On the longitudinal speed of sound, elastic constant C13 and minimum optical phonon frequency of crystals of space group R3 that contain oxygen

This section records the longitudinal speed of sound, elastic constant C13 and minimum optical phonon frequency calculated for 11 crystals of space group R3 that contain oxygen. All values came from PBE calculations carried out in the unnamed plane-wave code.

```json
[
  {"crystal": "LaGaBi2O6", "longitudinal speed of sound (km/s)": 4.2, "C13 (GPa)": 62.41, "min. optical phonon at Γ (cm⁻¹)": 93},
  {"crystal": "LaGaB2O6", "longitudinal speed of sound (km/s)": 5.7, "C13 (GPa)": 67.54, "min. optical phonon at Γ (cm⁻¹)": 107},
  {"crystal": "LuScAlBiO6", "longitudinal speed of sound (km/s)": 5.7, "C13 (GPa)": 89.83, "min. optical phonon at Γ (cm⁻¹)": 109},
  {"crystal": "HfZnFe2O6", "longitudinal speed of sound (km/s)": 5.8, "C13 (GPa)": 102.70, "min. optical phonon at Γ (cm⁻¹)": 110},
  {"crystal": "Sc2AlInO6", "longitudinal speed of sound (km/s)": 7.7, "C13 (GPa)": 107.04, "min. optical phonon at Γ (cm⁻¹)": 156},
  {"crystal": "Li2TaPO6", "longitudinal speed of sound (km/s)": 7.7, "C13 (GPa)": 116.71, "min. optical phonon at Γ (cm⁻¹)": 172},
  {"crystal": "Mg2HfSiO6", "longitudinal speed of sound (km/s)": 6.9, "C13 (GPa)": 65.33, "min. optical phonon at Γ (cm⁻¹)": 175},
  {"crystal": "Sc2AlGaO6", "longitudinal speed of sound (km/s)": 8.0, "C13 (GPa)": 95.94, "min. optical phonon at Γ (cm⁻¹)": 181},
  {"crystal": "Mg2ZrSiO6", "longitudinal speed of sound (km/s)": 7.9, "C13 (GPa)": 65.65, "min. optical phonon at Γ (cm⁻¹)": 201},
  {"crystal": "Al3GaO6", "longitudinal speed of sound (km/s)": 9.3, "C13 (GPa)": 109.08, "min. optical phonon at Γ (cm⁻¹)": 203},
  {"crystal": "Mg2TiSiO6", "longitudinal speed of sound (km/s)": 8.9, "C13 (GPa)": 77.97, "min. optical phonon at Γ (cm⁻¹)": 228}
]
```

The table showed a tendency for the minimum optical phonon frequency to be higher in crystals where the longitudinal speed of sound was higher. One exception was Sc2AlInO6, whose longitudinal speed of sound of 7.7 km/s was higher than the 6.9 km/s of Mg2HfSiO6, while its minimum optical phonon frequency, 156 cm⁻¹, was lower than that of Mg2HfSiO6, 175 cm⁻¹. No crystal in the table exceeded Al3GaO6 in longitudinal speed of sound (9.3 km/s), and none fell below LaGaBi2O6 (4.2 km/s).